The table below lists the density of states near the Fermi level, work function and mean nearest-neighbour distance of 14 films with (111) faces. All values were calculated with r2SCAN in the unnamed code.

```
crystal          crystal structure                     film  DOS within 0.2 eV of the Fermi level (states/eV per atom)  work function (eV)  mean nearest-neighbour distance (Å)
LaPd3(111)              Cu3Au type                    9.8 Å                                                      0.307                3.46                                 2.88
V(111)                         bcc                    7.7 Å                                                      1.449                3.75                                 2.38
Ta(111)                          –  10 Å, Ta at the surface                                                      1.067                3.84                                 2.73
Mo(111)                        bcc                    6.3 Å                                                      1.016                3.91                                 2.61
Sc6In2O(111)                 Fm-3m                    5.1 Å                                                      1.250                3.99                                 2.44
Al(111)                          –  12 Å, Al at the surface                                                      0.473                4.12                                 2.84
GdPt3(111)                       –   9 Å, Gd at the surface                                                      0.804                4.19                                 2.85
Al2Au(111)            antifluorite                   13.9 Å                                                      0.415                4.36                                 2.58
Ag(111)                          –  12 Å, Ag at the surface                                                      0.268                4.51                                 2.87
TaCo3(111)              Cu3Au type                   10.4 Å                                                      1.097                5.01                                 2.49
VPt3(111)               Cu3Au type                   13.6 Å                                                      0.995                5.18                                 2.69
CoPt3(111)                       –  11 Å, Co at the surface                                                      0.791                5.33                                 2.69
Ti2Co3Pt15(111)                  –  11 Å, Ti at the surface                                                      0.973                5.34                                 2.68
VIr3(111)               Cu3Au type                    6.6 Å                                                      0.934                5.35                                 2.61
```

Of all entries, LaPd3(111) has the largest mean nearest-neighbour distance (2.88 Å) and V(111) has the smallest mean nearest-neighbour distance (2.38 Å). Crystals with a larger mean nearest-neighbour distance tend to have a lower density of states near the Fermi level, though the trend has exceptions. Compare Ta(111) with Al2Au(111). The mean nearest-neighbour distance is 2.73 Å for Ta(111) and 2.58 Å for Al2Au(111), so Ta(111) has the larger mean nearest-neighbour distance. Even so, its density of states near the Fermi level is higher: 1.067 states/eV per atom against 0.415 states/eV per atom.